Computed mean nearest-neighbour distance and maximum zone-centre phonon frequency without LO shift for crystals of space group P-4m2

The table below has 10 crystals of space group P-4m2 in it. The columns are mean nearest-neighbour distance and maximum zone-centre phonon frequency without LO shift. None of it is measured. It all comes from SevenNet-0 runs in SevenNet.

```json
[
  {"crystal": "TiSi2SnO8", "mean nearest-neighbour distance (Å)": 1.66, "max. phonon at Γ, no LO shift (cm⁻¹)": 1128},
  {"crystal": "ZrHfGe2O8", "mean nearest-neighbour distance (Å)": 1.97, "max. phonon at Γ, no LO shift (cm⁻¹)": 695},
  {"crystal": "YTaO4", "mean nearest-neighbour distance (Å)": 2.14, "max. phonon at Γ, no LO shift (cm⁻¹)": 673},
  {"crystal": "ScTaO4", "mean nearest-neighbour distance (Å)": 2.04, "max. phonon at Γ, no LO shift (cm⁻¹)": 668},
  {"crystal": "Hf3NbO8", "mean nearest-neighbour distance (Å)": 2.06, "max. phonon at Γ, no LO shift (cm⁻¹)": 614},
  {"crystal": "KNbCuN2", "mean nearest-neighbour distance (Å)": 2.24, "max. phonon at Γ, no LO shift (cm⁻¹)": 401},
  {"crystal": "KVCuN2", "mean nearest-neighbour distance (Å)": 2.14, "max. phonon at Γ, no LO shift (cm⁻¹)": 389},
  {"crystal": "ZrHf3S8", "mean nearest-neighbour distance (Å)": 2.56, "max. phonon at Γ, no LO shift (cm⁻¹)": 329},
  {"crystal": "NiPd2IrGe2", "mean nearest-neighbour distance (Å)": 2.45, "max. phonon at Γ, no LO shift (cm⁻¹)": 232},
  {"crystal": "GaInSb2", "mean nearest-neighbour distance (Å)": 2.76, "max. phonon at Γ, no LO shift (cm⁻¹)": 173}
]
```

The mean nearest-neighbour distance and the maximum zone-centre phonon frequency without LO shift mostly pull in opposite directions. The crystals with the larger mean nearest-neighbour distance tend to have the lower maximum zone-centre phonon frequency without LO shift. The trend isn't perfect. Compare YTaO4 with Hf3NbO8. Mean nearest-neighbour distance: 2.14 Å and 2.06 Å. Maximum zone-centre phonon frequency without LO shift: 673 cm⁻¹ and 614 cm⁻¹. So YTaO4 has the larger mean nearest-neighbour distance, but its maximum zone-centre phonon frequency without LO shift is higher. For the mean nearest-neighbour distance, the two ends are GaInSb2 at 2.76 Å and TiSi2SnO8 at 1.66 Å.